**Volume per atom and net spin moment per atom of crystals that contain selenium**

This table contains calculated values of the volume per atom and net spin moment per atom for 9 crystals that contain selenium. The calculations were made with PBEsol in Quantum ESPRESSO. Values of the mean atomic mass derive from the formula rather than from the calculations.

| crystal | structure | mean atomic mass (u) | volume per atom (Å³) | net moment per atom (μB) |
|---|---|---|---|---|
| Mn2SeS | P3m1 | 55 | 23.0 | 2.464 |
| Al4FeHgSe8 | F-43m | 71 | 21.7 | 0.286 |
| Mn2ZnSe4 | spinel | 70 | 20.4 | 1.080 |
| ScCr2CuSe6 | R3 | 69 | 19.2 | 0.456 |
| Mn5Se8 | C2/m | 70 | 17.8 | 0.177 |
| CrCoTeSe | P3m1 | 79 | 17.7 | 1.213 |
| MnZnSeS | R3m | 58 | 17.3 | 1.214 |
| Mn3RuSe8 | R-3 | 75 | 16.5 | 0.259 |
| MnSeO3 | Pnma | 36 | 12.0 | 1.000 |

The largest volume per atom in the table is found for Mn2SeS (23.0 Å³), the smallest for MnSeO3 (12.0 Å³). No clear relation between the volume per atom and the net spin moment per atom is seen in this table. A similar volume per atom does not imply a similar net spin moment per atom: Mn5Se8 and CrCoTeSe have 17.8 Å³ and 17.7 Å³ but 0.177 μB and 1.213 μB.